The table gives calculated band gaps for 17 crystals of three elements. The calculations were done in VASP at the optB88-vdW+U level. Before these calculations, the crystal structures had been relaxed with PBEsol. The mean atomic mass column is simply worked out from each formula.

```
crystal            mean atomic mass (u)  band gap (eV)
ZnCd5O6 (P31m)                    60.29           0.00
Gd2SbO2 (I4/mmm)                  93.65           0.00
Cd5CuO6 (P31m)                    60.13           0.00
NbV3O8 (Cmmm)                     31.14           0.00
Gd2BiO2 (I4/mmm)                 111.10           0.00
Pr2SeO2 (P-3m1)                   78.56           0.00
LaPt2Si2 (P4/nmm)                117.05           0.00
MgCd5O6 (P31m)                    56.86           0.27
Ta3VS10 (Pm)                      65.31           0.83
InCuO2 (R-3m)                     52.59           0.85
Ta3VO10 (Pm)                      53.84           1.82
CaZnS2 (Pmmn)                     42.39           2.36
CuCrO2 (C2/m)                     36.88           2.47
AlCuO2 (R-3m)                     30.63           2.50
CaZnO2 (Pmmn)                     34.36           3.08
Rb2MnF6 (Fm-3m)                   37.76           3.67
GdScO3 (Pnma)                     50.04           4.38
```

Although NbV3O8 and AlCuO2 are very close in mean atomic mass, at 31.14 u and 30.63 u, their band gaps of 0.00 eV and 2.50 eV are far apart. Most of the time, the crystals whose mean atomic mass is higher are the ones whose band gap is smaller. Ta3VO10 and NbV3O8 depart from this pattern. The mean atomic mass is higher for Ta3VO10 (53.84 u) than for NbV3O8 (31.14 u), yet the band gap of Ta3VO10, at 1.82 eV, is larger than the 0.00 eV found for NbV3O8. We split the table into the 3 crystals that contain cadmium and the others. The mean band gap is 0.09 eV for the first group and 1.57 eV for the second.